# Work function and density of states near the Fermi level across films that contain silicon

Let's look at 15 films that contain silicon. We use VASP with LDA to calculate their work function and density of states near the Fermi level, and the table sums them up. The geometry comes from another method: we relax each crystal structure with PBE before computing anything else.

<table>
<tr><th>crystal</th><th>crystal structure</th><th>film</th><th>work function (eV)</th><th>DOS within 0.2 eV of the Fermi level (states/eV per atom)</th></tr>
<tr><td>CoNi2Si6(100)</td><td>I4/mmm</td><td>7.6 Å</td><td>5.115</td><td>0.27</td></tr>
<tr><td>Pd6SiGe2(10-10)</td><td>P-62m</td><td>17.4 Å</td><td>4.994</td><td>0.27</td></tr>
<tr><td>Pd2SiGe(100)</td><td>Pmn2_1</td><td>7.0 Å</td><td>4.837</td><td>0.35</td></tr>
<tr><td>NiPtSiGe(110)</td><td>P4mm</td><td>7.1 Å</td><td>5.046</td><td>0.36</td></tr>
<tr><td>PtSi(010)</td><td>Pnma</td><td>9.1 Å</td><td>5.224</td><td>0.37</td></tr>
<tr><td>BaSi2(11-20)</td><td>CdI2 type</td><td>8.2 Å</td><td>3.309</td><td>0.40</td></tr>
<tr><td>CaCu2Si2(100)</td><td>I4/mmm</td><td>8.1 Å</td><td>4.352</td><td>0.41</td></tr>
<tr><td>CoAuSi4(11-20)</td><td>R-3m</td><td>7.8 Å</td><td>5.105</td><td>0.42</td></tr>
<tr><td>LiCo2CuSi4(010)</td><td>–</td><td>12 Å, Li at the surface</td><td>2.744</td><td>0.43</td></tr>
<tr><td>Co3Ni2Si10(001)</td><td>C2/m</td><td>8.1 Å</td><td>5.089</td><td>0.55</td></tr>
<tr><td>TaSiAs(100)</td><td>P4/nmm</td><td>3.5 Å</td><td>5.045</td><td>0.56</td></tr>
<tr><td>Ta3Si4Ge2(001)</td><td>C222</td><td>20.0 Å</td><td>4.524</td><td>0.56</td></tr>
<tr><td>NiSi(100)</td><td>Pnma</td><td>7.8 Å</td><td>5.064</td><td>0.57</td></tr>
<tr><td>TiPtSi2(010)</td><td>Pmc2_1</td><td>14.0 Å</td><td>5.009</td><td>0.63</td></tr>
<tr><td>TiSi(010)</td><td>Pnma</td><td>7.3 Å</td><td>4.203</td><td>0.71</td></tr>
</table>

We find no clear link between density of states near the Fermi level and work function across this table.